Effective electron mass and mean nearest-neighbour distance for a set of crystals that contain molybdenum

Listed here are effective electron mass and mean nearest-neighbour distance for 17 crystals that contain molybdenum. They were obtained from calculations with Quantum ESPRESSO 7.5 at the rev-vdW-DF2 level.

```
crystal     structure  electron mass (mₑ)  mean nearest-neighbour distance (Å)
WMoO6          Pmc2_1                0.80                                 1.79
MoBr2O2            Cc                0.99                                 2.04
MoS3             Pnma                1.08                                 2.20
MoCl6           Im-3m                2.13                                 2.30
MoS2              R3m                0.65                                 2.41
WMoS4            Pmma                0.62                                 2.41
WMo3S8          P-6m2                0.62                                 2.41
WMoS4           P-6m2                0.58                                 2.41
WMoTe2S2           Cm                0.55                                 2.52
WMoSe4          P-6m2                0.53                                 2.54
WMo3Se8         P-6m2                0.59                                 2.54
Mo2TeSe3         P3m1                0.56                                 2.57
WMo3Te2Se6       P3m1                0.57                                 2.58
Mo2Te3Se         P3m1                0.52                                 2.68
WMo3Te6Se2       P3m1                0.52                                 2.69
WMo3Te8         P-6m2                0.51                                 2.74
WMoTe4          P-3m1                0.49                                 2.74
```

- There is a tendency for the mean nearest-neighbour distance to be smaller in crystals whose effective electron mass is larger, with some exceptions.
- MoCl6 and WMoO6 do not follow this tendency. MoCl6 has the larger effective electron mass (2.13 mₑ against 0.80 mₑ), but its mean nearest-neighbour distance (2.30 Å) is larger than that of WMoO6 (1.79 Å).
- The mean nearest-neighbour distance increases steadily along the series WMo3S8 2.41 Å, WMo3Se8 2.54 Å, WMo3Te8 2.74 Å.

The results say nothing about whether every crystal listed can be produced. Some of them exist only on paper.